This entry covers 11 films that contain arsenic. Their electron affinity, ionisation energy and minimum direct gap come from revTPSS calculations run in VASP 6.6.1. The crystal structures were relaxed with PBEsol before these calculations.

```
crystal	crystal structure	film	electron affinity (eV)	ionisation energy (eV)	minimum direct gap (eV)
AlGaInAs3(11-20)	P3m1	4.1 Å	3.61	5.353	1.9
SrCd2As2(0001)	P-3m1	14.7 Å	3.64	4.054	0.4
In2AsP(11-20)	P3m1	8.4 Å	3.78	5.251	1.5
In2SbAs(110)	–	9 Å, Sb at the surface	3.79	4.471	0.8
GaIn2As2P(010)	Cm	8.3 Å	3.81	5.053	1.3
AlGa2SbAs2(100)	Imm2	4.1 Å	3.88	5.014	1.1
InAs(110)	–	9 Å, As at the surface	3.94	4.930	1.0
GaAs(110)	zinc blende	8.0 Å	4.01	4.981	1.4
AsP(11-20)	R3m	5.4 Å	4.71	4.983	0.6
Ga5As2P3(11-20)	R3m	5.9 Å	4.96	5.218	0.5
Al2AsP(11-20)	R3m	5.9 Å	5.17	5.508	0.3
```

- Sorting the crystals by ionisation energy does not bring any clear order into the minimum direct gap.
- The highest ionisation energy belongs to Al2AsP(11-20), and the lowest to SrCd2As2(0001).
- With an ionisation energy of 5.251 eV, In2AsP(11-20) is very close to Ga5As2P3(11-20) at 5.218 eV. In minimum direct gap, however, the two are well apart, at 1.5 eV and 0.5 eV.